For this table I ran CP2K 2026.2 with PBE on 6 crystals with the fluorite structure and took their density of states near the Fermi level and elastic constant C12 from the output. I added the mean atomic mass for comparison, but it comes straight from the formula rather than from the calculations.

| crystal | DOS within 0.2 eV of the Fermi level (states/eV per atom) | C12 (GPa) | mean atomic mass (u) |
|---|---|---|---|
| ScH2 | 0.236 | 67 | 15.66 |
| PtSn2 | 0.372 | 67 | 144.17 |
| LuH2 | 0.193 | 65 | 59.00 |
| TiAl2 | 0.660 | 66 | 33.94 |
| LaH2 | 0.295 | 55 | 46.98 |
| SiGe2 | 0.519 | 56 | 57.78 |

Mean atomic mass and elastic constant C12 don't seem to be connected here in any obvious way.